We calculated the maximum atomic spin moment and substitution energy of 15 fluorine-doped crystals. The method was PBEsol, and the program was the unnamed code.

```
crystal      crystal structure                     defect  max. spin moment of an atom (μB)  substitution energy (eV)
CaSeO4                  I4_1/a  F-doped, cell of 24 atoms                               0.2                     −0.63
InAgSe2O8                 C2/m  F-doped, cell of 48 atoms                               0.3                     −0.62
Na4SeSO8                  F222  F-doped, cell of 28 atoms                               0.2                     −0.33
TiNiO3                     R-3  F-doped, cell of 40 atoms                               1.5                     −0.28
Ca2PtO4                   Pbam  F-doped, cell of 28 atoms                               0.4                     −0.28
NaLiNb2O6                   R3  F-doped, cell of 40 atoms                               0.1                     −0.04
NbVIr2O8                  Pmmm  F-doped, cell of 24 atoms                               0.6                      0.33
Li3AsO4                 Pmn2_1  F-doped, cell of 32 atoms                               0.1                      0.42
LiNbO3                     R-3  F-doped, cell of 40 atoms                               0.2                      0.47
Ba3SrMo4O16                 P1  F-doped, cell of 48 atoms                               0.4                      0.48
MoO2                  fluorite  F-doped, cell of 48 atoms                               1.3                      0.62
GeO2                  P4_12_12  F-doped, cell of 24 atoms                               0.1                      0.93
MgCr2O4               I4_1/amd  F-doped, cell of 28 atoms                               2.5                      1.25
GdTaO4                    C2/c  F-doped, cell of 24 atoms                               6.8                      1.26
YScSiO5                     C2  F-doped, cell of 32 atoms                               0.2                      2.17
```

For these crystals, the substitution energy and the maximum atomic spin moment do not seem to be related. F-doped MgCr2O4 and F-doped GdTaO4 are close in substitution energy, with 1.25 eV and 1.26 eV. In maximum atomic spin moment they are far apart, at 2.5 μB and 6.8 μB.

The defect energies refer to neutral defects. Atoms that are added or removed come from or go to the pure elements.